**Change in volume per atom, distance to the site's neighbours and substitution energy for a set of carbon-doped crystals**

The table below lists the calculated change in volume per atom, distance to the site's neighbours and substitution energy of 9 carbon-doped crystals. All values were obtained with r2SCAN in the unnamed code.

```
crystal    crystal structure                     defect  change in volume (%)  mean distance to neighbours (Å)  substitution energy (eV)
Sc3InB                 Pm-3m  C-doped, cell of 35 atoms                −1.323                             2.28                      −1.6
In6As5P                 P3m1  C-doped, cell of 48 atoms                −2.262                             2.24                       3.5
ScAlN2                  C2/m  C-doped, cell of 48 atoms                 0.641                             2.16                       4.4
MgGeN2                  R-3m  C-doped, cell of 28 atoms                 1.328                             2.15                       3.8
LaRh3B                 Pm-3m  C-doped, cell of 40 atoms                −0.234                             2.09                       1.2
Hg2SiGeP4                I-4  C-doped, cell of 40 atoms                −2.322                             2.09                       2.6
MgCu2O3                 Pmmn  C-doped, cell of 48 atoms                 0.167                             1.95                       6.2
SiO2                P4_2/mnm  C-doped, cell of 48 atoms                 1.382                             1.90                       9.1
Si3N4                 P6_3/m  C-doped, cell of 28 atoms                 1.356                             1.80                       3.6
```

The substitution energy and the change in volume per atom tend to rise together: a higher substitution energy usually comes with a larger change in volume per atom. Against this trend, C-doped MgCu2O3 has a higher substitution energy than C-doped Si3N4 (6.2 eV versus 3.6 eV), and still the change in volume per atom of C-doped MgCu2O3 is smaller: 0.167 % against 1.356 %.